### Computed outward shift of the neighbours, defect formation energy, maximum shift of a host atom and density of states near the Fermi level for a set of selenium vacancies in crystals that contain selenium

We begin with a table of 9 selenium vacancies in crystals that contain selenium. It shows the outward shift of the neighbours, defect formation energy, maximum shift of a host atom and density of states near the Fermi level of each crystal, calculated in the unnamed plane-wave code with r2SCAN.

| crystal | crystal structure | defect | mean outward shift of neighbours (Å) | defect formation energy (eV) | max. shift of a host atom (Å) | DOS within 0.4 eV of the Fermi level (states/eV per atom) |
|---|---|---|---|---|---|---|
| Y4TeSe2 | R-3m | Se vacancy, cell of 27 atoms | -0.126 | 4.6 | 0.15 | 0.646 |
| Cd3Te2Se | C2 | Se vacancy, cell of 23 atoms | 0.050 | 2.5 | 1.22 | 0.009 |
| TaWSe4 | – | Se vacancy (next to 1 Ta and 2 W), sheet, cell of 35 atoms | -0.165 | 3.1 | 0.27 | 0.382 |
| TaNb3Se8 | P2/m | Se vacancy (site 2 of 4), cell of 23 atoms | 0.347 | 2.6 | 0.41 | 0.566 |
| ZrHfTaSe6 | – | Se vacancy (next to 2 Ta and 1 Zr), sheet, cell of 26 atoms | 0.427 | 2.6 | 0.52 | 0.331 |
| ThSbSe | P4/nmm | Se vacancy, cell of 23 atoms | 0.027 | 4.6 | 0.07 | 0.530 |
| PtTeSe | P3m1 | Se vacancy, cell of 26 atoms | 0.100 | 1.7 | 0.22 | 0.283 |
| MgCd3Se4 | R-3m | Se vacancy (next to 6 Cd), cell of 31 atoms | 0.080 | 2.7 | 0.08 | 0.120 |
| LiAlNi4Se8 | F-43m | Se vacancy (next to 1 Al and 3 Ni), cell of 27 atoms | 0.579 | 1.5 | 1.75 | 0.613 |

Broadly speaking, the defect formation energy decreases as the outward shift of the neighbours increases in this set, so that a larger outward shift of the neighbours generally means a lower defect formation energy. The trend does not hold for the Se vacancy in ZrHfTaSe6 and the Se vacancy in PtTeSe. Although the outward shift of the neighbours of the Se vacancy in ZrHfTaSe6 is larger (0.427 Å compared with 0.100 Å), its defect formation energy of 2.6 eV is higher than the 1.7 eV of the Se vacancy in PtTeSe. In what follows, the defects carry no charge. Their energies assume that atoms are exchanged with the pure elements.